The 9 crystals that contain phosphorus below are listed with their band gaps, computed by AM05 in ABINIT. Crystal structures were relaxed beforehand with PBEsol. Unlike the other columns, the mean atomic mass requires no calculation beyond the formula.

| crystal | structure | mean atomic mass (u) | band gap (eV) |
|---|---|---|---|
| LuZnAgP2 | P3m1 | 82.0 | 0.289 |
| ZnSiSbP | I2_12_12_1 | 61.5 | 0.420 |
| Al4SbAsP2 | Pmm2 | 45.8 | 0.478 |
| GaInP2 | R3m | 61.6 | 0.705 |
| AlGa2In3P6 | P3m1 | 58.1 | 0.797 |
| B4AsP3 | I-42m | 26.4 | 1.099 |
| AlGaInP3 | P3m1 | 50.7 | 1.122 |
| Al2AsP | R3m | 40.0 | 1.260 |
| InPO4 | I4_1/amd | 35.0 | 3.135 |

Extremes of band gap: maximum 3.135 eV (InPO4), minimum 0.289 eV (LuZnAgP2). The table shows a broad inverse relation between band gap and mean atomic mass: a larger band gap usually accompanies a lower mean atomic mass. A deviation: AlGa2In3P6 has band gap 0.797 eV and mean atomic mass 58.1 u, while Al4SbAsP2 has band gap 0.478 eV and mean atomic mass 45.8 u. Although the band gap of AlGa2In3P6 is larger, its mean atomic mass is higher. Within the table, the 4 crystals that contain indium show a mean band gap of 1.440 eV, compared with 0.709 eV for those that do not.